### Calculated band gaps of crystals of two elements

The calculations cover 16 crystals of two elements. They were run with r2SCAN+D4 in VASP. The table collects the resulting band gaps. The atomic positions and cells had already been relaxed with r2SCAN+D3(BJ). The column for mean atomic mass comes from the chemical formula alone.

```
crystal,band gap (eV),mean atomic mass (u)
Sb2Se3 (Pnma),1.09,96.1
HgF (rock salt),0.00,109.8
SiTe2 (Ibam),0.41,94.4
CuSe (P6_3/mmc),0.00,71.3
HgO (P3_221),1.62,108.3
As4Se3 (R-3m),0.00,76.7
C5Br4 (P2_1/c),2.08,42.2
InSe (P-6m2),0.82,96.9
SiS2 (Ibam),3.14,30.7
CuTe (Pmmn),0.00,95.6
CuSe (zinc blende),0.00,71.3
GaSe (P-6m2),1.44,74.3
SiSe2 (Ibam),2.06,62.0
SiBr4 (P2_1/c),4.66,69.5
CuO (P3_221),0.00,39.8
LiC12 (P6/mmm),0.00,11.6
```

In SiS2 3.14 eV, SiSe2 2.06 eV, SiTe2 0.41 eV, one element moves down its group. At each step the band gap decreases. In this table, knowing the mean atomic mass of a crystal tells us little about its band gap. Split the table into two groups. The 4 crystals that contain silicon average 2.57 eV in band gap. The rest average 0.59 eV.